## Formation energy, shear modulus, density and mean nearest-neighbour distance of crystals of four elements

The following table gives calculated formation energy, shear modulus, density and mean nearest-neighbour distance for 12 crystals of four elements. The calculations used SevenNet-0 and were carried out with SevenNet.

\begin{tabular}{lrrrr}
\hline
crystal & formation energy (eV/atom) & shear modulus (GPa) & density (g/cm³) & mean nearest-neighbour distance (Å) \\
\hline
HfSi2GeO8 (P-1) & -2.523 & 130.9 & 6.33 & 1.8251 \\
AlGaCu2O4 (Pnnm) & -1.729 & 57.5 & 5.54 & 1.8984 \\
BaAl2SnO6 (P4/mmm) & -2.263 & 29.2 & 6.00 & 2.0430 \\
Sr2TiPbO6 (P4mm) & -2.411 & 43.6 & 6.03 & 2.0896 \\
TaW2MoC4 (Pmm2) & -0.138 & 126.7 & 13.23 & 2.2072 \\
Ga2In3Sb2As3 (R3m) & -0.191 & 16.5 & 5.31 & 2.6270 \\
Mg3Cd3SeS5 (Pmm2) & -0.920 & 28.3 & 4.50 & 2.6513 \\
LiLaGeP2 (Pmmm) & -0.731 & 14.4 & 4.69 & 2.6584 \\
CoNiPd4Sn2 (Pmmm) & -0.334 & 40.5 & 10.50 & 2.7277 \\
HfZn3AlGa2 (C2/m) & -0.157 & 29.8 & 7.00 & 2.7952 \\
CsK3Ag2Bi2 (Pm) & -0.350 & 5.8 & 4.69 & 3.2797 \\
Ba2Sr2BiSb (Imm2) & -0.872 & 8.0 & 5.09 & 3.4698 \\
\hline
\end{tabular}

The shear modulus ranges from 5.8 GPa for CsK3Ag2Bi2 to 130.9 GPa for HfSi2GeO8. A higher density goes, for most of the crystals, with a higher shear modulus. The tendency does not hold for HfZn3AlGa2 and AlGaCu2O4. Although the density of HfZn3AlGa2 is higher (7.00 g/cm³ compared with 5.54 g/cm³), its shear modulus, 29.8 GPa, is lower than that of AlGaCu2O4, 57.5 GPa. Ba2Sr2BiSb and Mg3Cd3SeS5 also do not follow the tendency. The density of Ba2Sr2BiSb is 5.09 g/cm³ and that of Mg3Cd3SeS5 is 4.50 g/cm³, so Ba2Sr2BiSb has the higher density. Its shear modulus, however, is 8.0 GPa, which is lower than the 28.3 GPa of Mg3Cd3SeS5.